For 14 crystals that contain gallium, the degree of spin polarisation near the Fermi level and formation energy were calculated with PBE using VASP, and the results are given below. Mean atomic masses were taken from the formulas and did not come from the calculations.

```
crystal,degree of spin polarisation (%),formation energy (eV/atom),mean atomic mass (u)
SmGa3Ag (I-4m2),81,-0.4375,93
SmGa3Au (I-4m2),81,-0.5531,111
SmGa3Cu (I-4m2),81,-0.4437,85
MnGaInO4 (R3m),74,-1.6042,43
LaNdCrGa6 (F-43m),59,-0.4902,84
PrAl2Ga2 (I4/mmm),57,-0.4926,67
GaFe2Sb (P2_1),52,0.0785,76
Ga2FeCo (Pmc2_1),51,-0.1035,64
Mn4AlGaC4 (C2/m),48,0.2788,36
Ga2Co3Sn2 (Cm),36,-0.0694,79
Mn4AlGaP4 (C2/m),33,-0.2290,44
V3Ga2Co3N2 (P-4m2),13,-0.4267,50
CrGa4 (Immm),8,0.1432,66
MnGaNiSn (F-43m),7,0.1500,76
```

Degree of spin polarisation near the Fermi level and formation energy tended to move in opposite directions: where the degree of spin polarisation near the Fermi level was higher, the formation energy was mostly lower. GaFe2Sb and V3Ga2Co3N2 did not follow this tendency. GaFe2Sb had the higher degree of spin polarisation near the Fermi level of the two (52 % against 13 %), but its formation energy of 0.0785 eV/atom was higher than the -0.4267 eV/atom of V3Ga2Co3N2. The 3 crystals that contain samarium had a mean degree of spin polarisation near the Fermi level of 81 %, the others one of 40 %.